On the density of states near the Fermi level, density and formation energy of crystals of three elements

The table lists density of states near the Fermi level, density and formation energy for 9 crystals of three elements, calculated with PBEsol in VASP 6.6.1.

```
crystal      structure  DOS within 0.2 eV of the Fermi level (states/eV per atom)  density (g/cm³)  formation energy (eV/atom)
CaCuBi    half-Heusler                                                        0.1             7.28                     -0.4958
ZnCd2O3          P-3m1                                                        0.2             7.87                     -1.1466
HfNbB2            R-3m                                                        0.4             9.52                     -0.5664
LaAg3Si2        P6/mmm                                                        0.4             7.54                     -0.1857
VW3N5               Cm                                                        0.4            12.18                     -0.5983
LiMgIn2          F-43m                                                        0.5             4.94                     -0.1161
CdGeBi2          P-4m2                                                        0.5             9.19                      0.1520
VFeSi2            P2_1                                                        0.8             5.72                     -0.5283
FeNi3Pt4          P4mm                                                        1.2            16.14                     -0.0892
```

With 16.14 g/cm³, FeNi3Pt4 tops the table in density. At the bottom is LiMgIn2, with 4.94 g/cm³. Sorting by the density of states near the Fermi level gives no clear trend in the density.